Below are the minimum direct gap and electron affinity of 9 films with (001) faces. All values come from HSE06 calculations run in Quantum ESPRESSO 7.5. Geometries come from a prior relaxation with PBEsol.

| crystal | crystal structure | film | minimum direct gap (eV) | electron affinity (eV) |
|---|---|---|---|---|
| CsCl(001) | rock salt | 10.3 Å | 5.8 | 0.851 |
| CsBr(001) | rock salt | 3.6 Å | 5.1 | 1.166 |
| RbBr(001) | rock salt | 10.2 Å | 5.3 | 1.259 |
| Hf2Ti3O10(001) | – | 7 Å, Hf at the surface | 3.7 | 1.826 |
| CaS(001) | rock salt | 11.3 Å | 3.5 | 1.955 |
| Sr4H7Br(001) | – | 14 Å, Br at the surface | 4.5 | 2.282 |
| LuN(001) | rock salt | 14.1 Å | 1.1 | 2.724 |
| Cu2S(001) | – | 8 Å, Cu at the surface | 2.5 | 3.098 |
| NaSi2(001) | P4_132 | 6.4 Å | 0.6 | 3.784 |

Ranked by minimum direct gap, the crystals largely fall in the reverse order in electron affinity, but the match is not exact. One exception is RbBr(001) compared with CsBr(001). Its minimum direct gap of 5.3 eV exceeds the 5.1 eV of CsBr(001), while its electron affinity of 1.259 eV is larger than the 1.166 eV of CsBr(001).